# Table of crystals with the zinc-blende structure: density, lattice parameter a and maximum zone-centre phonon frequency without LO shift

Below, the density, lattice parameter a and maximum zone-centre phonon frequency without LO shift of 12 crystals with the zinc-blende structure are shown. These values were obtained from optB88-vdW calculations in CP2K. Unlike the other columns, the mean atomic mass is taken from the formula. No calculation is needed for it.

| crystal | density (g/cm³) | a (Å) | mean atomic mass (u) | max. phonon at Γ, no LO shift (cm⁻¹) |
|---|---|---|---|---|
| BAs | 5.05 | 4.832 | 43 | 673 |
| FeN | 6.12 | 4.233 | 35 | 642 |
| TiN | 4.23 | 4.597 | 31 | 552 |
| HfN | 10.92 | 4.892 | 96 | 495 |
| TaN | 12.14 | 4.742 | 97 | 362 |
| SiSn | 4.30 | 6.099 | 73 | 334 |
| AlSb | 4.07 | 6.238 | 74 | 307 |
| InP | 4.53 | 5.980 | 73 | 286 |
| GaAs | 4.98 | 5.780 | 72 | 253 |
| GaSb | 5.21 | 6.251 | 96 | 213 |
| InAs | 5.25 | 6.218 | 95 | 201 |
| ZnSe | 5.03 | 5.755 | 72 | 195 |

Of all entries, the lattice parameter a of GaSb is largest (6.251 Å). That of FeN is smallest (4.233 Å). Crystals with a higher maximum zone-centre phonon frequency without LO shift mostly have a smaller lattice parameter a. This is a tendency, not a strict rule.

Against this tendency, the lattice parameter a of AlSb (6.238 Å) is larger than that of ZnSe (5.755 Å), although AlSb has a higher maximum zone-centre phonon frequency without LO shift (307 cm⁻¹ against 195 cm⁻¹). The crystals that contain nitrogen number 4. A mean lattice parameter a of 4.616 Å is found for them, against 5.894 Å for the rest.